Crystals of four elements, calculated density of states near the Fermi level and Fermi velocity

Listed below are 11 crystals of four elements with their density of states near the Fermi level and Fermi velocity, as computed with PBE in Elk 10.4.9. The structures used here had been relaxed previously with a separate method, PBEsol. Unlike the other columns, the mean atomic mass is obtained directly from the formula and not from the calculations.

```
crystal,structure,DOS within 0.2 eV of the Fermi level (states/eV per atom),mean Fermi velocity (×10⁵ m/s),mean atomic mass (u)
GaCuSO,P3m1,0.293,3.787,45
HgGeTeS,P4/mmm,0.256,7.144,108
HgPbTeS,P4/mmm,0.350,6.621,142
TiAlRuW,F-43m,1.252,2.920,90
LuYMgOs,F-43m,0.598,4.571,120
HfNbCN,P3m1,0.171,4.796,74
TiGaAgPd,F-43m,0.575,3.082,83
MnNiRhGe,F-43m,0.790,3.536,72
InBSbAs,P3m1,0.407,7.519,81
GaCuTeO,P3m1,0.490,4.359,69
GaAgPtRu,F-43m,0.920,3.403,118
```

In general, the Fermi velocity is lower where the density of states near the Fermi level is higher. InBSbAs departs from this tendency: its density of states near the Fermi level is higher than that of HfNbCN (0.407 states/eV per atom against 0.171 states/eV per atom), yet its Fermi velocity is higher (7.519 ×10⁵ m/s against 4.796 ×10⁵ m/s). Of the crystals listed, InBSbAs has the highest Fermi velocity (7.519 ×10⁵ m/s) and TiAlRuW the lowest (2.920 ×10⁵ m/s). The mean Fermi velocity is 6.041 ×10⁵ m/s for the 3 crystals that contain tellurium and 4.202 ×10⁵ m/s for the rest.